### Calculated mean nearest-neighbour distance, density of states near the Fermi level and work function of films that contain nickel

For 15 films that contain nickel, mean nearest-neighbour distance, density of states near the Fermi level and work function were calculated with VASP at the PBEsol level, and the results are collected below.

| crystal | crystal structure | film | mean nearest-neighbour distance (Å) | DOS within 0.2 eV of the Fermi level (states/eV per atom) | work function (eV) |
|---|---|---|---|---|---|
| Ni2CuPt(110) | – | 8 Å, Cu at the surface | 2.47 | 1.47 | 4.8 |
| AlNi2Pt(110) | – | 8 Å, Pt at the surface | 2.45 | 0.78 | 5.2 |
| Zn2GaNi4Pb(110) | – | 8 Å, Pb at the surface | 2.44 | 0.59 | 4.2 |
| Fe3Ni2Mo3(111) | – | 8 Å, Mo at the surface | 2.42 | 1.12 | 5.3 |
| Al2CoNi(110) | P4/mmm | 8.0 Å | 2.42 | 0.61 | 4.9 |
| ZnFeNi2(110) | Pmmm | 8.1 Å | 2.41 | 0.73 | 5.0 |
| Fe5Ni2(100) | C2/m | 12.2 Å | 2.40 | 1.09 | 4.7 |
| ZrTiNiSi3(010) | Amm2 | 7.4 Å | 2.40 | 0.70 | 4.3 |
| TiNbNi2Si4(100) | – | 8 Å, Nb at the surface | 2.38 | 0.52 | 4.4 |
| NiRuSiGe(100) | P2_1 | 9.3 Å | 2.35 | 0.60 | 4.4 |
| NiSi2(111) | fluorite | 12.4 Å | 2.31 | 0.32 | 4.6 |
| Ni2Si(001) | Pnma | 10.5 Å | 2.29 | 0.44 | 4.6 |
| NiSi2P3(100) | Imm2 | 5.2 Å | 2.21 | 0.54 | 5.1 |
| ZnNiS4(010) | P2_1/c | 8.6 Å | 2.17 | 0.50 | 4.9 |
| FeNiB2(010) | Pmc2_1 | 3.9 Å | 1.86 | 0.52 | 5.3 |

Crystals with a higher density of states near the Fermi level mostly have a larger mean nearest-neighbour distance as well, though not in every case. Against this trend, Fe5Ni2(100) has a higher density of states near the Fermi level than Zn2GaNi4Pb(110) (1.09 states/eV per atom and 0.59 states/eV per atom), but its mean nearest-neighbour distance of 2.40 Å is smaller than the 2.44 Å of Zn2GaNi4Pb(110). In the comparison of FeNiB2(010) with NiSi2(111), we found a further exception. Here FeNiB2(010) has the higher density of states near the Fermi level (0.52 states/eV per atom versus 0.32 states/eV per atom for NiSi2(111)), and still its mean nearest-neighbour distance is smaller (1.86 Å versus 2.31 Å). At 1.47 states/eV per atom, the density of states near the Fermi level of Ni2CuPt(110) is the highest in the set, while NiSi2(111) comes lowest with 0.32 states/eV per atom. Of the crystals listed, 6 contain silicon. Their mean density of states near the Fermi level is 0.52 states/eV per atom, while the remaining ones average 0.82 states/eV per atom.